Shear modulus and maximum zone-centre phonon frequency without LO shift computed for crystals of three elements

The table lists the shear modulus and maximum zone-centre phonon frequency without LO shift of 16 crystals of three elements, as calculated with PET-OMat-S in UPET 0.3.1.

```
crystal    structure  shear modulus (GPa)  max. phonon at Γ, no LO shift (cm⁻¹)
Nb2MnCo3    P6_3/mmc                 99.7                                 357.2
TiVC            P3m1                 59.9                                 626.5
Ti5Al4Cu      P4/mmm                 55.0                                 297.6
Si5Ge5Sn2       P3m1                 42.0                                 429.8
Hf3Mo2N5        R-3m                 91.4                                 578.4
LaHS          P4/nmm                 43.2                                 965.1
AlMo2B2         Cmmm                149.4                                 726.9
Ba2AlSb         Amm2                 15.3                                 211.2
Ag3SiP7       P2_1/m                 33.7                                 459.1
LuZrPt4        F-43m                 67.5                                 249.0
Cr3Al4C6        R-3m                 97.3                                 831.8
TaVC2         P4/mmm                190.3                                 674.1
PdPtTe2        P-3m1                 18.6                                 152.6
ZnAg6Si         Pmm2                 21.7                                 224.7
TlIr2Pb2       P-3m1                 19.8                                 124.8
Sr2HgP2         Ibam                 18.7                                 254.7
```

LaHS has the highest maximum zone-centre phonon frequency without LO shift of the table, 965.1 cm⁻¹, and TlIr2Pb2 the lowest, 124.8 cm⁻¹. A tendency is seen for the shear modulus to be higher in crystals whose maximum zone-centre phonon frequency without LO shift is higher. LaHS does not follow this tendency. Compared with Nb2MnCo3, it has the higher maximum zone-centre phonon frequency without LO shift (965.1 cm⁻¹ against 357.2 cm⁻¹), but the lower shear modulus (43.2 GPa against 99.7 GPa). A further exception is found for Ag3SiP7 and LuZrPt4: the maximum zone-centre phonon frequency without LO shift of Ag3SiP7 is higher (459.1 cm⁻¹ against 249.0 cm⁻¹), yet its shear modulus is lower than that of LuZrPt4 (33.7 GPa against 67.5 GPa). For the 3 crystals that contain carbon, the maximum zone-centre phonon frequency without LO shift averages 710.8 cm⁻¹. The remaining crystals average 387.0 cm⁻¹.